### Calculated values of shear modulus, minimum direct gap and longitudinal speed of sound: crystals of three elements

This entry collects shear modulus, minimum direct gap and longitudinal speed of sound for 12 crystals of three elements. The values come from PBE calculations carried out in the unnamed code.

```
crystal,structure,shear modulus (GPa),minimum direct gap (eV),longitudinal speed of sound (km/s)
GaBO3,R-3c,98.52,3.80,8.112
InPO4,Cmmm,89.92,0.78,7.478
ScGaO3,R32,77.53,3.76,7.651
Sc2Si2O7,C2/m,71.76,4.50,8.763
TiNiSn,half-Heusler,67.99,1.20,5.506
Y2Si2O7,C2/m,59.82,4.87,7.455
YGaO3,R32,58.53,3.19,6.542
ZnGeO3,C2/m,51.09,1.35,6.076
Ga3AsP2,P3m1,47.50,0.95,5.528
AlGa5As6,R3,39.89,0.39,4.883
NaCuO2,C2/m,30.41,0.88,5.073
Hf3TiSe8,Pmm2,8.48,0.55,2.077
```

In terms of longitudinal speed of sound, Sc2Si2O7 comes top with 8.763 km/s and Hf3TiSe8 bottom with 2.077 km/s. Crystals with a higher shear modulus generally have a higher longitudinal speed of sound as well, though not without exception. InPO4 does not follow this pattern: its shear modulus is higher than that of Sc2Si2O7 (89.92 GPa against 71.76 GPa), yet its longitudinal speed of sound is lower (7.478 km/s against 8.763 km/s). Another exception is TiNiSn, whose shear modulus of 67.99 GPa is higher than the 58.53 GPa of YGaO3, while its longitudinal speed of sound of 5.506 km/s is nonetheless lower than that of YGaO3, which is 6.542 km/s. Splitting the table, the 8 crystals that contain oxygen give a mean longitudinal speed of sound of 7.144 km/s, while the others give 4.498 km/s.